Below are the band gap, shear modulus and elastic constant C11 of 12 crystals that contain phosphorus. They come from PBEsol calculations in Quantum ESPRESSO 7.5. The mean atomic mass is not a calculated result. It follows from the formula.

\begin{tabular}{lrrrr}
\hline
crystal & band gap (eV) & mean atomic mass (u) & shear modulus (GPa) & C11 (GPa) \\
\hline
In3SbP2 (I-4m2) & 0.000 & 88.0 & 26.3 & 97.46 \\
Cu3PSe4 (P-43m) & 0.000 & 67.2 & 23.6 & 93.89 \\
Ga4SbP3 (P-43m) & 0.344 & 61.7 & 45.3 & 117.40 \\
Al5As4P (R3m) & 1.270 & 46.6 & 40.9 & 137.03 \\
Al4As3P (R3m) & 1.260 & 45.5 & 41.1 & 138.31 \\
ScNiP (half-Heusler) & 0.597 & 44.9 & 77.5 & 242.55 \\
Al3BAs2P2 (P3m1) & 0.592 & 37.9 & 47.8 & 151.51 \\
GaBP2 (P-4m2) & 0.219 & 35.6 & 83.6 & 234.77 \\
AlPS4 (I-4) & 2.093 & 31.0 & 16.3 & 45.74 \\
AlP (wurtzite) & 1.817 & 29.0 & 44.3 & 152.33 \\
Na3P (P6\_3/mmc) & 0.432 & 25.0 & 15.2 & 50.84 \\
AlPO4 (I-4) & 5.760 & 20.3 & 21.2 & 63.99 \\
\hline
\end{tabular}

Crystals with a higher shear modulus tend to have a higher elastic constant C11. Compare Ga4SbP3 with Al4As3P. The shear modulus of Ga4SbP3 is higher, at 45.3 GPa against 41.1 GPa. But its elastic constant C11 is lower, at 117.40 GPa against 138.31 GPa. The shear modulus is highest for GaBP2, at 83.6 GPa, and lowest for Na3P, at 15.2 GPa. Band gaps from PBEsol are usually smaller than measured ones.